### Computed Debye temperature, elastic constant C44 and elastic constant C12 across crystals with the half-Heusler structure

The table below lists Debye temperature, elastic constant C44 and elastic constant C12 for 17 crystals with the half-Heusler structure, all calculated with PET-OMAD-S in UPET.

| crystal | elastic Debye temperature (K) | C44 (GPa) | C12 (GPa) |
|---|---|---|---|
| LiGaC | 745 | 101.30 | 27.62 |
| LiZnN | 664 | 76.18 | 41.99 |
| NbFeAs | 422 | 75.34 | 115.89 |
| ZrAlAu | 319 | 65.58 | 97.71 |
| ZrNiSn | 369 | 60.98 | 69.11 |
| YPtSb | 271 | 54.75 | 71.86 |
| LiGaSi | 446 | 46.51 | 37.81 |
| LiGaGe | 353 | 40.99 | 32.72 |
| NbFeBi | 294 | 40.21 | 90.24 |
| LuAuSn | 212 | 39.93 | 66.91 |
| YPtAs | 240 | 39.68 | 90.76 |
| MgNiBi | 273 | 39.06 | 42.98 |
| LiAlSn | 319 | 34.17 | 29.81 |
| MgAgSn | 205 | 23.87 | 51.67 |
| LiCdN | 327 | 14.63 | 42.47 |
| NaSrAs | 232 | 13.75 | 16.24 |
| CdAgSb | 111 | 12.03 | 65.44 |

- LiGaC has the highest Debye temperature here (745 K), and CdAgSb the lowest (111 K).
- By and large, the Debye temperature is higher for crystals whose elastic constant C44 is higher.
- An exception shows up with YPtSb, whose elastic constant C44 of 54.75 GPa is higher than that of LiCdN (14.63 GPa). Its Debye temperature, 271 K, is nonetheless lower than the 327 K of LiCdN.
- Averaged over the 3 crystals that contain gallium, the Debye temperature is 515 K, compared with 304 K for the rest.
- Going down the group in LiGaC 745 K, LiGaSi 446 K, LiGaGe 353 K, the Debye temperature falls at every step.